Crystals that contain ruthenium compared by mean nearest-neighbour distance, density of states near the Fermi level and minimum optical phonon frequency

Here we compare 10 crystals that contain ruthenium by their mean nearest-neighbour distance, density of states near the Fermi level and minimum optical phonon frequency. The values are not measured but calculated, with LDA in GPAW.

```
crystal,structure,mean nearest-neighbour distance (Å),DOS within 0.2 eV of the Fermi level (states/eV per atom),min. optical phonon at Γ (cm⁻¹)
TaNbRu2,Heusler,2.70,1.51,100.3
Ti2AlRu,P4/mmm,2.64,0.95,176.8
Ti2CuRu,P4/mmm,2.61,0.93,150.0
IrRu,P4/mmm,2.66,0.85,159.4
AlGaRu2,Heusler,2.57,0.80,174.9
TaRuWMo,F-43m,2.70,0.75,122.8
TaRuW2,F-43m,2.70,0.75,131.7
RuO2,rutile,1.91,0.56,182.8
TiTaRuW,F-43m,2.68,0.52,162.0
NbAlRu2,P4/mmm,2.62,0.31,153.2
```

On the whole, the minimum optical phonon frequency is lower where the mean nearest-neighbour distance is larger, though the tendency is not without exceptions. Compare TiTaRuW with Ti2CuRu. The mean nearest-neighbour distance of TiTaRuW is 2.68 Å, that of Ti2CuRu 2.61 Å, and yet the minimum optical phonon frequency of TiTaRuW (162.0 cm⁻¹) is higher than that of Ti2CuRu (150.0 cm⁻¹).